# Computed volume per atom, Debye temperature and longitudinal speed of sound of crystals of three elements

For 18 crystals of three elements the volume per atom, Debye temperature and longitudinal speed of sound were computed with PET-OMat-S, using UPET, and the results are listed below.

```
crystal                volume per atom (Å³)  elastic Debye temperature (K)  longitudinal speed of sound (km/s)
K2InTl (F-43m)                        34.87                           84.5                                 1.9
BaSnS2 (R-3m)                         29.50                          247.2                                 4.1
Ta2W3Mo (Cmm2)                        16.73                          308.7                                 4.7
PdRuGe (half-Heusler)                 16.26                          313.7                                 5.0
Ni3Ag3Sn2 (Pmm2)                      16.01                          215.6                                 3.8
LaNiCu4 (Cmmm)                        15.44                          287.6                                 4.4
NbWSi2 (Immm)                         15.29                          368.2                                 5.5
MnCuPd2 (Pmmm)                        14.29                          309.8                                 4.6
NiMoO4 (Cmcm)                         13.22                          415.2                                 5.1
HfVO4 (Pmn2_1)                        12.95                          393.6                                 5.8
CdCu3O4 (P3m1)                        12.81                          208.3                                 4.7
Ta3NbO8 (P2/m)                        12.07                          492.0                                 6.5
CoNi6Pt (Fm-3m)                       11.51                          433.9                                 5.5
Hf3VN4 (Imm2)                         10.98                          505.3                                 6.1
Li3VO4 (I-42m)                        10.96                          577.5                                 6.7
ZrSi2N3 (P-3m1)                        9.47                          777.9                                 8.6
Ti2VN3 (I4/mmm)                        9.36                          819.4                                 9.1
Li7VO6 (R3)                            8.85                          729.9                                 8.0
```

The longitudinal speed of sound and the volume per atom broadly run in opposite directions here. A higher longitudinal speed of sound usually means a smaller volume per atom, though not in every case. An example that does not fit is NbWSi2 against CdCu3O4: 5.5 km/s against 4.7 km/s in longitudinal speed of sound, but 15.29 Å³ against 12.81 Å³ in volume per atom, so the volume per atom of NbWSi2 is larger.

Likewise, PdRuGe has a higher longitudinal speed of sound than MnCuPd2 (5.0 km/s and 4.6 km/s), while the volume per atom of PdRuGe, 16.26 Å³, is larger than the 14.29 Å³ found for MnCuPd2. At the top end of the volume per atom column sits K2InTl with 34.87 Å³. At the bottom end sits Li7VO6 with 8.85 Å³. If you take only the 3 crystals that contain nitrogen, their mean volume per atom is 9.94 Å³. For the others it is 16.05 Å³.